### The Poisson's ratio and bulk modulus of crystals that contain barium

Calculations with PBE, run in VASP, supply the Poisson's ratio and bulk modulus of the 15 crystals that contain barium in the table.

```
crystal	structure	Poisson's ratio	bulk modulus (GPa)
BaCl2	fluorite	0.32	29
Ba2SeS	P4/mmm	0.25	39
Ba3CdO4	Pm-3m	0.29	71
BaCd2P2	P-3m1	0.24	51
BaF2	fluorite	0.31	55
Ba4SeO3	Pm-3m	0.26	52
BaMg2P2	P-3m1	0.20	51
Ba2NaLiPd2H6	P-3m1	0.34	36
Ba2Hf2S3O3	Fmmm	0.24	104
BaIrO3	cubic perovskite	0.34	161
BaPbO3	cubic perovskite	0.24	97
BaSr	CsCl type	0.27	10
Ba2TiNbO6	P4/mmm	0.25	163
BaTiAlBO6	R3	0.38	89
Ba2SeS3	P1	0.33	34
```

At the top of the range in Poisson's ratio stands BaTiAlBO6 with 0.38. At the bottom stands BaMg2P2 with 0.20. Across the table, the bulk modulus and the Poisson's ratio appear unrelated. The bulk modulus hardly separates BaIrO3 from Ba2TiNbO6, at 161 GPa and 163 GPa, while the Poisson's ratio does, at 0.34 and 0.25.